The table lists the work function and density of states near the Fermi level of 6 films that contain tantalum, calculated with WC in GPAW 26.7.0. All structures were first relaxed using r2SCAN.

| crystal | crystal structure | film | work function (eV) | DOS within 0.2 eV of the Fermi level (states/eV per atom) |
|---|---|---|---|---|
| TiTaC(11-20) | P3m1 | 7.6 Å | 3.44 | 0.8 |
| TaRu3(111) | Cu3Au type | 8.9 Å | 4.82 | 1.1 |
| TaN(11-20) | WC type | 7.3 Å | 4.45 | 0.5 |
| TaAg(001) | P4/nmm | 12.1 Å | 4.66 | 1.3 |
| Zr2TaGe2(100) | P4/mbm | 10.4 Å | 3.82 | 0.9 |
| Ta2W2Mo(010) | Cm | 4.5 Å | 4.65 | 1.2 |

On the whole, the density of states near the Fermi level is higher where the work function is larger. TaRu3(111) and TaAg(001) go against this: TaRu3(111) has the larger work function (4.82 eV against 4.66 eV), yet its density of states near the Fermi level is lower (1.1 states/eV per atom against 1.3 states/eV per atom). Of all the entries, TaAg(001) has the highest density of states near the Fermi level, at 1.3 states/eV per atom. The lowest is that of TaN(11-20), at 0.5 states/eV per atom.